### Table of densities of states near the Fermi level for crystals that contain tin

Calculations with LDA in SIESTA gave the densities of states near the Fermi level shown below for 8 crystals that contain tin. Before these calculations, all structures had been relaxed with rVV10. No calculation is needed for the mean atomic mass, which follows from the formula.

```
crystal      structure  mean atomic mass (u)  DOS within 0.2 eV of the Fermi level (states/eV per atom)
TiSi2SnC2         P3m1                    41                                                      0.491
Si2GeSnC2         P3m1                    45                                                      0.324
MoSnSe4          P-6m2                    88                                                      0.324
MoSn2Se6          C2/m                    90                                                      0.635
GeSnTeSe2          R3m                    95                                                      0.388
Cd3SnTe2Se2         Pm                   109                                                      0.271
MoSnTe4          P-6m2                   121                                                      0.397
SnPbTeSe2          R3m                   122                                                      0.410
```

The data give no clear link between the mean atomic mass and the density of states near the Fermi level. The density of states near the Fermi level ranges from 0.271 states/eV per atom for Cd3SnTe2Se2 to 0.635 states/eV per atom for MoSn2Se6.